Table of maximum atomic spin moment, defect formation energy and gap between filled and empty levels for point defects in crystals that contain germanium

Using PBE as implemented in CP2K, the maximum atomic spin moment, defect formation energy and gap between filled and empty levels of 11 point defects in crystals that contain germanium were calculated. The results are shown below.

```
crystal    crystal structure                                                                       defect  max. spin moment of an atom (μB)  defect formation energy (eV)  gap between filled and empty levels (eV)
HfGeO4                I4_1/a                                                 Ge vacancy, cell of 23 atoms                             0.784                         10.09                                     0.546
Si4Ge3Sn                  Pm  Si interstitial, +0.75% biaxial strain in the (100) plane, cell of 33 atoms                             0.000                          3.09                                     0.000
SiGe5N8                   Pm                                    N vacancy (site 1 of 8), cell of 27 atoms                             0.360                          2.27                                     0.000
Si2GeN4                I-42d                                                 Si vacancy, cell of 27 atoms                             0.731                          9.90                                     0.070
Ge3N4                  I-43d                                                 Ge vacancy, cell of 27 atoms                             0.797                          6.99                                     0.212
Mg2TiGeO6                 R3                                          Mg-on-Ge antisite, cell of 40 atoms                             0.277                          2.00                                     0.027
Si5GeN8                  I-4                                   Si vacancy (site 1 of 2), cell of 27 atoms                             0.662                          9.45                                     0.000
Si3Ge5                  P3m1                                   Ge vacancy (site 2 of 5), cell of 31 atoms                             0.000                          3.05                                     0.000
Mg2SiGeN4                 Pc                                    N vacancy (site 3 of 4), cell of 31 atoms                             0.407                          4.00                                     0.344
Mg2GeO4                P-3m1                                   Mg vacancy (site 2 of 2), cell of 27 atoms                             0.359                          9.96                                     0.000
Si3Ge3N8                 P-6                                   N vacancy (next to 3 Ge), cell of 27 atoms                             0.222                          2.63                                     0.000
```

A similar maximum atomic spin moment does not mean a similar gap between filled and empty levels here: the Ge vacancy in HfGeO4 and the Ge vacancy in Ge3N4 have maximum atomic spin moments of 0.784 μB and 0.797 μB, but gaps between filled and empty levels of 0.546 eV and 0.212 eV. Crystals with a larger maximum atomic spin moment mostly also have a larger gap between filled and empty levels. For the Si vacancy in Si5GeN8 (maximum atomic spin moment 0.662 μB, gap between filled and empty levels 0.000 eV) and the Mg-on-Ge antisite in Mg2TiGeO6 (maximum atomic spin moment 0.277 μB, gap between filled and empty levels 0.027 eV), the tendency fails: the larger maximum atomic spin moment belongs to the Si vacancy in Si5GeN8, yet its gap between filled and empty levels is smaller.